Summary of calculated band gaps in crystals of space group I-4

We calculated the band gaps of 6 crystals of space group I-4 with PBE, using CP2K, and collect the results here. The structures used here come from an earlier relaxation with PBEsol. Only the mean atomic mass is not a calculated result. It is obtained from the chemical formula.

| crystal | mean atomic mass (u) | band gap (eV) |
|---|---|---|
| In2CuTe4 | 114.8 | 0.000 |
| HfSi4GeSb8 | 95.5 | 0.000 |
| SrCaHfTiO6 | 45.0 | 2.967 |
| GaPO4 | 27.4 | 4.817 |
| AlPO4 | 20.3 | 5.693 |
| BPO4 | 17.6 | 7.386 |

Along BPO4 7.386 eV, AlPO4 5.693 eV, GaPO4 4.817 eV, where one element moves down its group and the rest stays the same, the band gap goes down at every step. The band gap and the mean atomic mass tend to move in opposite directions, so a larger band gap usually comes with a lower mean atomic mass. If we split the table, the 3 crystals that contain phosphorus come to a mean band gap of 5.965 eV, compared with 0.989 eV for the remaining ones.